### Crystals of three elements, density, volume per atom and elastic constant C12

Listed below are the density, volume per atom and elastic constant C12 of 11 crystals of three elements, as calculated with PET-OMat-S in UPET.

```
crystal    structure  density (g/cm³)  volume per atom (Å³)  C12 (GPa)
ZnTlPt2       P4/mmm             15.9                17.241      88.45
InAu6Sn        Fm-3m             15.2                19.363      89.75
V2ReW        Heusler             13.7                14.313     175.48
Co3Ni3Pt2       P4mm             12.7                12.123     121.05
CuAuSn2        P-31m              9.5                21.754      45.92
FeCoNi2        I-4m2              8.7                11.016     137.01
Al2Ni7Ge2      P-6m2              7.5                12.339     158.16
Ag2WO4        spinel              7.1                15.410      67.69
BaHfS3      P6_3/mmc              5.3                25.772      28.46
ZnAl6Hg       P4/mmm              5.1                17.494      55.43
Ga8P3N5         P3m1              5.0                14.830      59.83
```

In most cases, the crystal with the higher elastic constant C12 has the smaller volume per atom. This does not hold for InAu6Sn and Ga8P3N5. The elastic constant C12 of InAu6Sn is higher (89.75 GPa against 59.83 GPa), but its volume per atom of 19.363 Å³ is larger than the 14.830 Å³ of Ga8P3N5. A further case that runs against the tendency: V2ReW has a higher elastic constant C12 than Co3Ni3Pt2 (175.48 GPa and 121.05 GPa), and still its volume per atom is larger, at 14.313 Å³ compared with 12.123 Å³ for Co3Ni3Pt2. If you take only the 3 crystals that contain nickel, the mean elastic constant C12 is 138.74 GPa, compared with 76.38 GPa for the rest. Looking at the elastic constant C12 column, the values range from 28.46 GPa for BaHfS3 up to 175.48 GPa for V2ReW.